### Density, mean nearest-neighbour distance, band gap and effective electron mass, computed for crystals that contain aluminium

Listed here are 10 crystals that contain aluminium with their density, mean nearest-neighbour distance, band gap and effective electron mass. The values come from calculations with rSCAN, run in VASP 6.6.1.

| crystal | density (g/cm³) | mean nearest-neighbour distance (Å) | band gap (eV) | electron mass (mₑ) |
|---|---|---|---|---|
| AlGaCu2Se4 (I-4) | 5.2 | 2.410 | 0.977 | 0.121 |
| Al3Ga3In2N8 (Pm) | 5.5 | 1.929 | 1.504 | 0.214 |
| AlGa2N3 (I-4m2) | 5.2 | 1.918 | 2.941 | 0.227 |
| Al3InSbP3 (Pmm2) | 3.6 | 2.447 | 1.183 | 0.301 |
| AlAs (wurtzite) | 3.7 | 2.455 | 2.102 | 0.309 |
| Al3InAs4 (R3m) | 4.3 | 2.472 | 1.376 | 0.319 |
| MgZnAl4O8 (F-43m) | 4.1 | 1.914 | 5.307 | 0.384 |
| AlHO2 (Pnma) | 3.4 | 1.371 | 6.726 | 0.410 |
| YAlO3 (cubic perovskite) | 5.5 | 1.989 | 3.405 | 0.470 |
| ScTa2AlO8 (P2) | 7.2 | 1.926 | 4.041 | 1.829 |

In this set the mean nearest-neighbour distance is largest for Al3InAs4 (2.472 Å) and smallest for AlHO2 (1.371 Å). The band gap and the mean nearest-neighbour distance mostly move in opposite directions in this table. Compared with AlGaCu2Se4, AlAs has a larger band gap, 2.102 eV against 0.977 eV. Even so, its mean nearest-neighbour distance of 2.455 Å is larger than that of AlGaCu2Se4, 2.410 Å.